The following table gives the formation energy and maximum atomic spin moment for 10 crystals that contain germanium. These values come from PBE calculations carried out in VASP.

| crystal | structure | formation energy (eV/atom) | max. spin moment of an atom (μB) |
|---|---|---|---|
| Hf6Mn16Ge7 | Fm-3m | −0.282 | 2.4 |
| Nb4Cr2Ge5 | Ibam | −0.287 | 1.5 |
| Ca3Mn2FeGe6 | Immm | −0.292 | 2.6 |
| Ca2Co3Ge2 | Pmma | −0.307 | 1.4 |
| Nb4Co4Ge7 | I4/mmm | −0.377 | 0.0 |
| HfV3Si3Ge | Pm | −0.388 | 0.6 |
| SrNi3Ge2 | P6_3/mmc | −0.450 | 0.0 |
| LuNiCuGe2 | P4/nmm | −0.493 | 0.0 |
| Ca2Ni3Ge2 | Pmma | −0.507 | 0.0 |
| Y3Ni2SiGe | Pbcm | −0.724 | 0.0 |

The formation energy spans from −0.724 eV/atom for Y3Ni2SiGe to −0.282 eV/atom for Hf6Mn16Ge7. Where the formation energy is higher, the maximum atomic spin moment is usually larger too. The trend does not hold for Hf6Mn16Ge7 and Ca3Mn2FeGe6. Although the formation energy of Hf6Mn16Ge7 is higher (−0.282 eV/atom compared with −0.292 eV/atom), its maximum atomic spin moment is smaller, at 2.4 μB against 2.6 μB.